**Calculated minimum direct gap and effective electron mass for crystals that contain niobium**

This table holds calculated minimum direct gap and effective electron mass for 6 crystals that contain niobium. The method was r2SCAN, and the program was Quantum ESPRESSO. All calculations use structures relaxed with PBE. The mean atomic masses are fixed by the formulas and were not calculated.

```json
[
  {"crystal": "TaNb3N4", "structure": "Pmm2", "minimum direct gap (eV)": 0.8, "mean atomic mass (u)": 64.5, "electron mass (mₑ)": 0.5},
  {"crystal": "Li2TaNbS6", "structure": "R3", "minimum direct gap (eV)": 1.1, "mean atomic mass (u)": 48.0, "electron mass (mₑ)": 0.5},
  {"crystal": "LiNbS3", "structure": "R3c", "minimum direct gap (eV)": 1.2, "mean atomic mass (u)": 39.2, "electron mass (mₑ)": 0.6},
  {"crystal": "RbNbO3", "structure": "cubic perovskite", "minimum direct gap (eV)": 2.3, "mean atomic mass (u)": 45.3, "electron mass (mₑ)": 0.4},
  {"crystal": "NbAlO4", "structure": "I4_1/a", "minimum direct gap (eV)": 3.5, "mean atomic mass (u)": 30.6, "electron mass (mₑ)": 1.9},
  {"crystal": "KNbO3", "structure": "R3m", "minimum direct gap (eV)": 3.8, "mean atomic mass (u)": 36.0, "electron mass (mₑ)": 0.9}
]
```

Broadly, effective electron mass falls as mean atomic mass rises. The tendency fails for TaNb3N4 and RbNbO3: mean atomic mass 64.5 u against 45.3 u, effective electron mass 0.5 mₑ against 0.4 mₑ. The crystal with the higher mean atomic mass, TaNb3N4, has the larger effective electron mass. Split by whether they contain oxygen, the crystals give mean effective electron masses of 1.1 mₑ for the 3 that do and 0.5 mₑ for the others. At the ends of the effective electron mass range stand RbNbO3, with 0.4 mₑ, and NbAlO4, with 1.9 mₑ.